### Calculated densities of crystals with the cubic Laves structure

This table covers 13 crystals with the cubic Laves structure. Their densities were obtained from calculations with PBE in VASP. The mean atomic mass is determined by the formula and is independent of the calculations.

| crystal | mean atomic mass (u) | density (g/cm³) |
|---|---|---|
| BO2 | 14.27 | 2.57 |
| MoTe2 | 117.05 | 7.83 |
| BBi2 | 142.92 | 7.65 |
| PtTe2 | 150.09 | 9.37 |
| Ca2Ti | 42.67 | 2.22 |
| Li2Y | 34.26 | 2.40 |
| SrRe2 | 153.35 | 12.73 |
| Ta2Ag | 156.59 | 13.52 |
| NaTi2 | 39.57 | 3.05 |
| Au2Pd | 166.79 | 14.98 |
| Ta2Tl | 188.76 | 14.90 |
| LiGa2 | 48.80 | 4.40 |
| Cs2B | 92.21 | 3.01 |

Crystals with a higher mean atomic mass generally have a higher density as well. Ca2Ti has a higher mean atomic mass than BO2 (42.67 u against 14.27 u), yet its density is lower, at 2.22 g/cm³ against 2.57 g/cm³.

The lower density of Ca2Ti compared with BO2 follows entirely from its larger volume per atom, 31.96 Å³ against 9.21 Å³, which outweighs its heavier atoms. The density is highest for Au2Pd, with 14.98 g/cm³, and lowest for Ca2Ti, with 2.22 g/cm³.

Volumes calculated with PBE tend to exceed measured values by a small amount, so the resulting densities are slightly low.